**Computed distance to the site's neighbours, density of states near the Fermi level and change in volume per atom of selected point defects in crystals that contain selenium**

The table lists the distance to the site's neighbours, density of states near the Fermi level and change in volume per atom of 8 point defects in crystals that contain selenium, calculated with rev-vdW-DF2 in VASP.

| crystal | crystal structure | defect | mean distance to neighbours (Å) | DOS within 0.4 eV of the Fermi level (states/eV per atom) | change in volume (%) |
|---|---|---|---|---|---|
| PtSeS | P3m1 | 25% N | 2.252 | 0.267 | -6.0 |
| Ta2Se | P4/nmm | P-doped, cell of 24 atoms | 2.587 | 0.539 | -1.9 |
| Pt2Se3S | P3m1 | Fe-doped, cell of 24 atoms | 2.369 | 0.298 | -1.9 |
| YNbSe4 | P2/m | Ti-doped, cell of 24 atoms | 2.595 | 0.270 | -0.3 |
| ZrMoTe2Se2 | P3m1 | 12.5% Sb | 2.904 | 0.483 | -0.2 |
| NbSe2 | P-6m2 | Cl-doped, cell of 36 atoms | 2.557 | 0.728 | -0.1 |
| TiMoSe4 | P-6m2 | Al-doped, cell of 24 atoms | 2.583 | 0.610 | 1.5 |
| PdSe2 | Pa-3 | 12.5% Sb | 2.637 | 0.553 | 2.0 |

The density of states near the Fermi level and the change in volume per atom tend to rise together: a higher density of states near the Fermi level usually goes with a larger change in volume per atom. Cl-doped NbSe2 and PdSe2 with 12.5% Sb break the pattern. The density of states near the Fermi level is 0.728 states/eV per atom for Cl-doped NbSe2 and 0.553 states/eV per atom for PdSe2 with 12.5% Sb, yet the change in volume per atom of Cl-doped NbSe2, -0.1 %, is smaller than the 2.0 % of PdSe2 with 12.5% Sb. Although PtSeS with 25% N and Ti-doped YNbSe4 are close in density of states near the Fermi level (0.267 states/eV per atom against 0.270 states/eV per atom), their changes in volume per atom are clearly apart: -6.0 % for PtSeS with 25% N and -0.3 % for Ti-doped YNbSe4.